For 8 crystals that contain chlorine we calculated the effective electron mass and mean nearest-neighbour distance with r2SCAN in VASP, and the results are gathered in the table below. The mean atomic mass is included for reference and is fixed by the formula, not by any calculation.

```
crystal      structure  electron mass (mₑ)  mean nearest-neighbour distance (Å)  mean atomic mass (u)
Ag5PS4Cl2         Amm2               0.256                                2.337                    64
KCdCClO3         P-6m2               0.365                                1.887                    35
Cs2PbCl6         Fm-3m               0.541                                2.810                    76
Ba2NCl            R-3m               0.572                                2.923                    81
Ba2Cl2O           Cmmm               0.613                                2.845                    72
Li5Cl2F3          R-3m               0.741                                2.195                    16
Li6VBr4Cl4      I4/mmm               1.419                                2.566                    37
La2C2BrN4Cl         Pm               2.056                                1.873                    47
```

Ba2NCl shows the largest mean nearest-neighbour distance in this set, 2.923 Å, and La2C2BrN4Cl the smallest, 1.873 Å. As a rule of thumb for this table, a larger mean nearest-neighbour distance goes along with a higher mean atomic mass, though not in every case. The tendency does not hold for Li5Cl2F3 and La2C2BrN4Cl. Although the mean nearest-neighbour distance of Li5Cl2F3 is larger (2.195 Å against 1.873 Å), its mean atomic mass is lower than that of La2C2BrN4Cl (16 u against 47 u).